Mean nearest-neighbour distance, lattice parameter c and density of crystals of space group C222

We report here the mean nearest-neighbour distance, lattice parameter c and density of 6 crystals of space group C222, as calculated at the BEEF-vdW level in VASP 6.6.1.

| crystal | mean nearest-neighbour distance (Å) | c (Å) | density (g/cm³) |
|---|---|---|---|
| AgAuBi8 | 3.0409 | 6.9128 | 10.26 |
| TiNb2Si6 | 2.5712 | 6.5945 | 5.13 |
| TiTa2Si6 | 2.5666 | 6.5862 | 7.41 |
| TiMo2Si6 | 2.5253 | 6.4844 | 5.51 |
| TiV2Si6 | 2.5002 | 6.4130 | 4.48 |
| Al4Cu2AsPSe4 | 2.4286 | 5.6143 | 4.03 |

At 10.26 g/cm³, the density of AgAuBi8 is the highest in the set. The lowest value, 4.03 g/cm³, belongs to Al4Cu2AsPSe4. Broadly speaking, the density follows the mean nearest-neighbour distance: where one is larger, the other is usually higher. The comparison of TiNb2Si6 with TiTa2Si6 runs counter to this trend. Although TiNb2Si6 has the larger mean nearest-neighbour distance of the two (2.5712 Å against 2.5666 Å), its density is lower (5.13 g/cm³ against 7.41 g/cm³). In the series TiV2Si6 4.48 g/cm³, TiNb2Si6 5.13 g/cm³, TiTa2Si6 7.41 g/cm³, in which a single element is replaced by the next one down its group, the density increases at each step.